### Surface energy and work function for films with (100) faces

The following 12 films with (100) faces are listed with their surface energy and work function, as calculated in VASP with r2SCAN.

```
crystal,crystal structure,film,surface energy (J/m²),work function (eV)
Al2NiPt(100),I4/mmm,10.4 Å,1.471,4.83
InAu3Sb2(100),I4/mmm,5.9 Å,0.634,4.56
CuAuSn(100),I4/mmm,4.1 Å,0.876,4.31
Hf2In5(100),P4/mbm,5.1 Å,1.048,4.26
SrCu2Sb2(100),P4/nmm,6.8 Å,0.639,4.14
CeCu2Si2(100),I4/mmm,6.0 Å,1.742,4.00
ThNi2P2(100),P4/nmm,10.2 Å,1.262,4.00
Ti3Al2Ga(100),C2/m,12.6 Å,2.269,3.99
Ta8Pt(100),I4/mmm,19.2 Å,3.312,3.96
Nb8In(100),I4/mmm,9.8 Å,2.587,3.87
Lu2InPd2(100),P4/mbm,3.8 Å,1.401,3.38
Li2VO2F(100),C2/m,8.8 Å,2.057,3.06
```

In most cases, the larger the work function, the lower the surface energy. One exception: Al2NiPt(100), with work function 4.83 eV, has a surface energy of 1.471 J/m², while SrCu2Sb2(100), with work function 4.14 eV, has 0.639 J/m². So Al2NiPt(100) has the larger work function but its surface energy is higher. Ti3Al2Ga(100) and Lu2InPd2(100) form another exception: Ti3Al2Ga(100) has the larger work function (3.99 eV against 3.38 eV), yet its surface energy is higher (2.269 J/m² against 1.401 J/m²).